**Results for crystals of space group F-43m: density and mean nearest-neighbour distance**

Calculations with MACE-MPA-0 in MACE 0.3.16 yield the density and mean nearest-neighbour distance of the 13 crystals of space group F-43m in the table. Unlike the other columns, the mean atomic mass is fixed by the formula alone.

| crystal | mean atomic mass (u) | density (g/cm³) | mean nearest-neighbour distance (Å) |
|---|---|---|---|
| AgPtRhBi | 153.71 | 13.9 | 2.880 |
| YTaMo4 | 108.94 | 9.9 | 2.839 |
| BaSrCrBiSe6 | 95.98 | 5.4 | 2.755 |
| FeCoIrSi | 83.77 | 11.2 | 2.525 |
| NbCo4Mo | 70.76 | 9.5 | 2.489 |
| ZrNi4Cu | 64.92 | 8.4 | 2.514 |
| Mg4GaRe | 58.86 | 5.3 | 2.827 |
| In5CuO8 | 54.69 | 6.6 | 2.150 |
| BaCaZrHfO6 | 54.31 | 6.2 | 2.255 |
| BaLaTiFeO6 | 47.59 | 6.2 | 2.150 |
| SrTiNbSnO6 | 44.31 | 5.6 | 2.171 |
| LaTiAlSnO6 | 42.85 | 6.1 | 2.085 |
| Li2ZnGe | 37.97 | 4.3 | 2.664 |

The mean nearest-neighbour distance of AgPtRhBi, 2.880 Å, is the largest in the table, and that of LaTiAlSnO6, 2.085 Å, is the smallest. Crystals with a larger mean nearest-neighbour distance tend to have a higher mean atomic mass as well. A counterexample is Li2ZnGe, whose mean nearest-neighbour distance of 2.664 Å is larger than the 2.150 Å of In5CuO8, while its mean atomic mass, 37.97 u, is lower than the 54.69 u found for In5CuO8. The comparison of Mg4GaRe with FeCoIrSi runs counter to the tendency as well: a larger mean nearest-neighbour distance, 2.827 Å as opposed to 2.525 Å, goes with a mean atomic mass that is lower, 58.86 u as opposed to 83.77 u. Nearly equal in mean nearest-neighbour distance (2.839 Å and 2.827 Å), YTaMo4 and Mg4GaRe differ clearly in mean atomic mass (108.94 u and 58.86 u).